Computed shear modulus, volume per atom, elastic constant C44 and minimum optical phonon frequency for a set of crystals of three elements

The table lists the shear modulus, volume per atom, elastic constant C44 and minimum optical phonon frequency of 9 crystals of three elements. All values were calculated with PET-OMat-S in UPET.

| crystal | structure | shear modulus (GPa) | volume per atom (Å³) | C44 (GPa) | min. optical phonon at Γ (cm⁻¹) |
|---|---|---|---|---|---|
| TaV5N6 | P-6m2 | 244 | 9.0 | 209.30 | 95 |
| ZrTiN2 | P4/mmm | 135 | 11.0 | 109.47 | 216 |
| WSO6 | P4/mmm | 113 | 12.6 | 84.21 | −728 |
| TiNbN | P3m1 | 83 | 13.2 | 62.54 | 162 |
| ZnIr3N | Pm-3m | 63 | 13.6 | 51.31 | −113 |
| Ti3NbC4 | P-43m | 52 | 13.6 | 66.22 | 192 |
| ZnSnAs2 | I-42d | 28 | 26.3 | 37.01 | 57 |
| BaTiGa4 | P6/mmm | 26 | 22.2 | 38.08 | −74 |
| La6AlPb | P4/mmm | 18 | 31.9 | 25.02 | 38 |

TaV5N6 shows the highest shear modulus in the table, with 244 GPa. La6AlPb lies at the other end, with 18 GPa. In most cases, a higher shear modulus goes with a smaller volume per atom.

ZnSnAs2 runs against this tendency when compared with BaTiGa4. Its shear modulus is higher, with 28 GPa as opposed to 26 GPa. Its volume per atom, however, is larger, with 26.3 Å³ as opposed to 22.2 Å³. Averaged over the 4 crystals that contain nitrogen, the shear modulus is 131 GPa. For the rest of the table the mean is 47 GPa.

A negative value in the phonon table marks an imaginary frequency. Its presence means that this form of the structure is not stable.